Electron affinity and minimum direct gap across films that contain gallium

Each row is one of 11 films that contain gallium, with its electron affinity and minimum direct gap as calculated with HSE06@PBE in GPAW. For the structures, we used ones already relaxed with r2SCAN, a separate method from the one used here.

| crystal | crystal structure | film | electron affinity (eV) | minimum direct gap (eV) |
|---|---|---|---|---|
| AlGa3P2N2(010) | Cm | 3.5 Å | 3.0 | 3.666 |
| Ga2In3P5(100) | C2 | 18.0 Å | 3.1 | 1.831 |
| GaAlN2(11-20) | P3m1 | 7.9 Å | 3.1 | 3.382 |
| AlGa3As2P2(010) | Cm | 3.9 Å | 3.4 | 2.716 |
| Al4GaP5(100) | Imm2 | 3.9 Å | 3.4 | 3.088 |
| AgGaS2(110) | I-42d | 4.1 Å | 3.5 | 3.837 |
| GaP(10-10) | wurtzite | 13.3 Å | 3.6 | 2.229 |
| GaAs(110) | zinc blende | 16.0 Å | 3.7 | 1.554 |
| AlGa3As3P(010) | Cm | 9.9 Å | 4.1 | 1.810 |
| GaAgO2(11-20) | R-3m | 9.0 Å | 4.3 | 1.938 |
| Ga5P4N(100) | Imm2 | 5.6 Å | 4.5 | 1.520 |

On the whole, minimum direct gap and electron affinity pull in opposite directions, in the sense that crystals whose minimum direct gap is larger mostly have a smaller electron affinity. One exception is AgGaS2(110) against Ga2In3P5(100): AgGaS2(110) has the larger minimum direct gap (3.837 eV against 1.831 eV), yet its electron affinity is larger, 3.5 eV against 3.1 eV. Nothing in the table has an electron affinity above that of Ga5P4N(100), 4.5 eV, or below that of AlGa3P2N2(010), 3.0 eV. Look at Ga2In3P5(100) and AlGa3As3P(010). Their minimum direct gap is nearly the same (1.831 eV, 1.810 eV), but the electron affinity is not: 3.1 eV for Ga2In3P5(100), 4.1 eV for AlGa3As3P(010).